## Density of states at the Fermi level, density and mean nearest-neighbour distance across a set of crystals that contain nitrogen

Using VASP with LDA, the density of states at the Fermi level, density and mean nearest-neighbour distance were calculated for 7 crystals that contain nitrogen, and the results are gathered in the table. Note on the columns: the mean atomic mass is derived from the formula, not from the calculations.

| crystal | mean atomic mass (u) | DOS at the Fermi level (states/eV per atom) | density (g/cm³) | mean nearest-neighbour distance (Å) |
|---|---|---|---|---|
| TiNbN2 (P3m1) | 42.2 | 0.7 | 5.8 | 1.945 |
| ZrNbN2 (P3m1) | 53.0 | 0.8 | 6.4 | 2.024 |
| ZrNbN2 (I4_1/amd) | 53.0 | 0.4 | 8.0 | 2.207 |
| ZrNbN2 (P4/mmm) | 53.0 | 0.4 | 8.0 | 2.221 |
| ZrNbCN (P4/mmm) | 52.5 | 0.3 | 7.7 | 2.233 |
| ZrN (rock salt) | 52.6 | 0.3 | 7.5 | 2.265 |
| Zr2CN (P4/mmm) | 52.1 | 0.2 | 7.2 | 2.294 |

The density of states at the Fermi level and the mean nearest-neighbour distance tend to run counter to each other, with a higher density of states at the Fermi level generally accompanied by a smaller mean nearest-neighbour distance. ZrNbN2 (P3m1) does not fit this tendency: its density of states at the Fermi level is higher than that of TiNbN2 (0.8 states/eV per atom against 0.7 states/eV per atom), yet its mean nearest-neighbour distance is larger (2.024 Å against 1.945 Å). At one end of the range sits ZrNbN2 (P3m1), with a density of states at the Fermi level of 0.8 states/eV per atom. At the other end is Zr2CN, with 0.2 states/eV per atom. As a rule, volumes from LDA come out a little smaller than measured, which makes the densities a little too high.